We ran rSCAN in VASP on 8 elemental crystals. What came out is the shear modulus, bulk modulus and Fermi velocity you see in the table.

| crystal | structure | shear modulus (GPa) | bulk modulus (GPa) | mean Fermi velocity (×10⁵ m/s) |
|---|---|---|---|---|
| Ag | fcc | 30.86 | 106 | 14.7 |
| Au | fcc | 21.00 | 156 | 14.3 |
| Pd | fcc | 42.46 | 189 | 2.9 |
| Ta | bcc | 63.21 | 203 | 6.2 |
| Rh | fcc | 162.96 | 283 | 6.3 |
| Ru | fcc | 192.61 | 333 | 7.1 |
| Ir | fcc | 235.01 | 376 | 8.1 |
| Re | fcc | 185.13 | 395 | 7.6 |

Which crystal has the highest Fermi velocity? That's Ag, at 14.7 ×10⁵ m/s. The lowest belongs to Pd, at 2.9 ×10⁵ m/s. In this set of crystals, the bulk modulus and the Fermi velocity don't show a clear connection.